The table lists the density of states near the Fermi level and work function of 10 films with (100) faces, calculated with LDA in VASP. All crystal structures had first been relaxed with PBEsol.

| crystal | crystal structure | film | DOS within 0.2 eV of the Fermi level (states/eV per atom) | work function (eV) |
|---|---|---|---|---|
| Zr2CN(100) | P4/nmm | 9.8 Å | 0.395 | 3.30 |
| AuRuGe2(100) | Pmn2_1 | 5.5 Å | 0.558 | 4.91 |
| TiSi2(100) | Fddd | 4.8 Å | 0.642 | 4.15 |
| CaZn2Ge2(100) | P4/nmm | 8.5 Å | 0.315 | 4.15 |
| Hf2In4Tl(100) | – | 10 Å, Tl at the surface | 0.766 | 4.04 |
| NiSi(100) | Pnma | 7.7 Å | 0.581 | 5.06 |
| TiNiGe2(100) | Pmn2_1 | 5.8 Å | 0.796 | 4.72 |
| Pt4Si2GePb(100) | – | 7 Å, Pb at the surface | 0.411 | 4.64 |
| Pd2SiGe(100) | Pmn2_1 | 5.2 Å | 0.375 | 4.81 |
| LaNi2Ge2(100) | I4/mmm | 6.2 Å | 0.717 | 4.03 |

The highest density of states near the Fermi level belongs to TiNiGe2(100), at 0.796 states/eV per atom, and the lowest density of states near the Fermi level to CaZn2Ge2(100), at 0.315 states/eV per atom. Sorting by density of states near the Fermi level does not sort the crystals by work function in any clear way. Split the table: 3 crystals contain nickel, with a mean density of states near the Fermi level of 0.698 states/eV per atom. The others average 0.495 states/eV per atom.